**Computed effective electron mass, minimum direct gap and effective hole mass for a set of crystals that contain sulfur**

The table below gives the effective electron mass, minimum direct gap and effective hole mass of 14 crystals that contain sulfur, as calculated with LDA in CP2K. The column of mean atomic mass is derived from the chemical formulae rather than from the calculations.

| crystal | electron mass (mₑ) | minimum direct gap (eV) | mean atomic mass (u) | hole mass (mₑ) |
|---|---|---|---|---|
| Cd5Te2Se2S (Imm2) | 0.04 | 0.3 | 101 | 0.110 |
| Cd4Pb4SeS7 (Cm) | 0.87 | 1.5 | 99 | 0.470 |
| Zn4Pb4SeS7 (Cm) | 0.43 | 1.6 | 87 | 0.582 |
| Sb4Se3S3 (Pmn2_1) | 0.48 | 0.8 | 82 | 1.141 |
| Cd4HgS5 (Imm2) | 0.06 | 0.5 | 81 | 0.171 |
| Mg4Pb4SeS7 (Cm) | 0.75 | 1.5 | 77 | 0.331 |
| Mo2Se3S (Imm2) | 0.54 | 1.1 | 77 | 0.828 |
| Zn2TeS (P-4m2) | 0.12 | 0.9 | 73 | 0.223 |
| CdS (zinc blende) | 0.10 | 0.9 | 72 | 0.233 |
| CdS (wurtzite) | 0.10 | 0.9 | 72 | 0.275 |
| ZrSnSe2S2 (P3m1) | 0.45 | 1.1 | 72 | 0.297 |
| Zn2SeS (Cm) | 0.13 | 1.6 | 60 | 0.324 |
| CaZn6CdS8 (P-42m) | 0.17 | 1.9 | 50 | 0.460 |
| AlGaS3 (R32) | 0.44 | 1.6 | 39 | 0.575 |

At the upper end of the range in effective hole mass stands Sb4Se3S3, with 1.141 mₑ. At the lower end stands Cd5Te2Se2S, with 0.110 mₑ. The effective electron mass generally increases with the effective hole mass. Where the effective hole mass is larger, the effective electron mass is for the most part larger too. The tendency does not hold for Zn4Pb4SeS7 and Mg4Pb4SeS7. With an effective hole mass of 0.582 mₑ, Zn4Pb4SeS7 lies above Mg4Pb4SeS7 at 0.331 mₑ, yet the effective electron mass of Zn4Pb4SeS7 is smaller, with 0.43 mₑ against 0.75 mₑ. Averaged over the 6 crystals that contain cadmium, the effective hole mass amounts to 0.287 mₑ. For the others, the average is 0.538 mₑ.

These calculations leave open whether every crystal listed can be synthesised. Several of them exist only on paper.